### Worked example with crystals that contain tin: mean nearest-neighbour distance, density of states near the Fermi level and Fermi velocity

In this example, SIESTA and LDA were used to calculate the mean nearest-neighbour distance, density of states near the Fermi level and Fermi velocity for 6 crystals that contain tin, and the results are collected in the table below. Unlike the other columns, the mean atomic mass comes from the formula alone, not from the calculations.

| crystal | structure | mean nearest-neighbour distance (Å) | mean atomic mass (u) | DOS within 0.2 eV of the Fermi level (states/eV per atom) | mean Fermi velocity (×10⁵ m/s) |
|---|---|---|---|---|---|
| Cu2AgSn | Heusler | 2.6840 | 88.42 | 0.21 | 12.671 |
| CuAuSn2 | P-3m1 | 2.6435 | 124.48 | 0.31 | 11.713 |
| IrSn2 | fluorite | 2.7324 | 143.21 | 0.43 | 7.579 |
| CuSn3 | C2/m | 2.7612 | 104.92 | 0.44 | 11.605 |
| PtSn | CsCl type | 2.8625 | 156.90 | 0.50 | 7.495 |
| Fe3Sn | Cu3Au type | 2.6226 | 71.56 | 0.93 | 2.156 |

A quick scan shows that the density of states near the Fermi level ranges from 0.21 states/eV per atom for Cu2AgSn up to 0.93 states/eV per atom for Fe3Sn. As a general pattern, the density of states near the Fermi level tends to be lower where the Fermi velocity is higher. Some crystals may not follow it. Looking closely, CuSn3 and IrSn2 do not fit the pattern. The Fermi velocity is 11.605 ×10⁵ m/s for CuSn3 and 7.579 ×10⁵ m/s for IrSn2, while the density of states near the Fermi level is 0.44 states/eV per atom for CuSn3 and 0.43 states/eV per atom for IrSn2, so the density of states near the Fermi level of CuSn3 is higher. Of the crystals listed, 3 contain copper. Their mean density of states near the Fermi level is 0.32 states/eV per atom, while the others have a mean of 0.62 states/eV per atom.